We ran AM05 calculations in VASP for 9 crystals of space group P3m1. The table shows the resulting maximum zone-centre phonon frequency without LO shift and band gap.

```
crystal  max. phonon at Γ, no LO shift (cm⁻¹)  band gap (eV)
SiGe3                                   393.5          0.227
Al2PN                                   642.3          0.000
ScAlN2                                  661.9          3.242
GaAlAs2                                 353.4          0.727
In2SbAs                                 200.2          0.000
AlCuTe2                                 356.9          0.000
CdHgSeS                                 244.8          0.000
AlAgTe2                                 290.1          0.000
AlBN2                                  1020.7          4.058
```

Of all entries, AlBN2 has the highest maximum zone-centre phonon frequency without LO shift, 1020.7 cm⁻¹. In2SbAs has the lowest one, 200.2 cm⁻¹. Where the band gap is larger, the maximum zone-centre phonon frequency without LO shift is usually higher too. GaAlAs2 and Al2PN go against this tendency. GaAlAs2 has the larger band gap (0.727 eV against 0.000 eV), but its maximum zone-centre phonon frequency without LO shift is lower (353.4 cm⁻¹ against 642.3 cm⁻¹).